### Data for crystals of three elements: Fermi velocity and density of states near the Fermi level

I used GPAW with MS2 to calculate the Fermi velocity and density of states near the Fermi level of 10 crystals of three elements. The table collects the results. The structures used here were relaxed beforehand with r2SCAN. The mean atomic mass in the table is not a calculated result. It follows from the formula.

| crystal | structure | mean Fermi velocity (×10⁵ m/s) | mean atomic mass (u) | DOS within 0.2 eV of the Fermi level (states/eV per atom) |
|---|---|---|---|---|
| GaInSb2 | C222 | 10.836 | 107 | 0.38 |
| AlCuAg | P3m1 | 9.294 | 66 | 0.30 |
| InBC | P-6m2 | 8.940 | 46 | 0.21 |
| Ga2SbP | P4/mmm | 8.130 | 73 | 0.53 |
| TiWSi2 | Pmm2 | 6.156 | 72 | 0.38 |
| GaInSe2 | R-3m | 5.557 | 86 | 0.20 |
| PtIrW2 | Pmm2 | 5.309 | 189 | 0.47 |
| BSbN2 | R3m | 5.069 | 40 | 0.22 |
| Cd2TeSe | P4/mmm | 4.448 | 108 | 0.31 |
| TaSiC2 | P-4m2 | 4.191 | 58 | 0.49 |

In these data the density of states near the Fermi level shows no clear dependence on the Fermi velocity. Separating out the 3 crystals that contain indium gives a mean Fermi velocity of 8.444 ×10⁵ m/s for them and 6.085 ×10⁵ m/s for the rest.